This table covers 13 point defects in crystals that contain carbon. For each, it gives the distance to the site's neighbours and change in volume per atom, calculated with LDA in CP2K.

| crystal | crystal structure | defect | mean distance to neighbours (Å) | change in volume (%) |
|---|---|---|---|---|
| Y2C3N6 | C2/m | 16.7% As | 1.77 | 24.713 |
| Si4Ge3C | R3m | Co-doped, cell of 32 atoms | 1.77 | −2.043 |
| VInC2 | P3m1 | 25% N | 1.86 | −1.754 |
| MgZrCu2C2 | P4/mmm | 12.5% N | 1.86 | −0.746 |
| Si5C3 | Pm | As-doped, cell of 32 atoms | 1.93 | 0.112 |
| SiC | R3m | 14.3% B | 1.99 | 2.918 |
| Ge5C3 | P-43m | 8.33% N | 2.07 | 0.000 |
| TiCrC2 | R-3m | Mo-doped, cell of 28 atoms | 2.09 | 1.995 |
| GeSiC2 | P-4m2 | Bi-doped, cell of 32 atoms | 2.15 | 2.952 |
| Si3PbC4 | P3m1 | Bi-doped, cell of 32 atoms | 2.20 | 4.043 |
| LaCO | C2/m | Y-doped, cell of 24 atoms | 2.28 | −2.517 |
| Si6Ge5C | Cm | 20% P | 2.28 | −3.209 |
| Si4C | I-4m2 | 12.5% Sb | 2.51 | 6.633 |

Change in volume per atom and distance to the site's neighbours vary without a clear pattern across the table. The change in volume per atom is largest for Y2C3N6 with 16.7% As, at 24.713 %, and smallest for Si6Ge5C with 20% P, at −3.209 %.